**Calculated change in volume per atom and distance to the site's neighbours for point defects in crystals that contain phosphorus**

The following table covers 6 point defects in crystals that contain phosphorus. It shows their calculated change in volume per atom and distance to the site's neighbours, obtained with LDA in VASP.

```
crystal    crystal structure                                                              defect  change in volume (%)  mean distance to neighbours (Å)
Ca4P2O                  Fmmm  F-doped, +1.5% biaxial strain in the (110) plane, cell of 35 atoms                  0.05                           2.2568
RuP4                     P-1                                                            4.17% Si                  0.33                           2.3243
Al3AsP2                I-4m2                                          Ti-doped, cell of 30 atoms                  0.50                           2.4020
Ga5AsP4                  R3m                                          Mg-doped, cell of 30 atoms                  1.18                           2.4594
AlGa5AsP5                 Pm                                                              20% Pb                  6.87                           2.6626
In5AsP4                  R3m                                                              20% Pb                  4.78                           2.6884
```

For most crystals here, the change in volume per atom and the distance to the site's neighbours change in the same direction. A larger change in volume per atom usually comes with a larger distance to the site's neighbours. Not every pair fits. Compare AlGa5AsP5 with 20% Pb (change in volume per atom 6.87 %, distance to the site's neighbours 2.6626 Å) with In5AsP4 with 20% Pb (change in volume per atom 4.78 %, distance to the site's neighbours 2.6884 Å). The change in volume per atom is larger for AlGa5AsP5 with 20% Pb, and yet the distance to the site's neighbours is smaller. The change in volume per atom is largest for AlGa5AsP5 with 20% Pb (6.87 %) and smallest for F-doped Ca4P2O (0.05 %).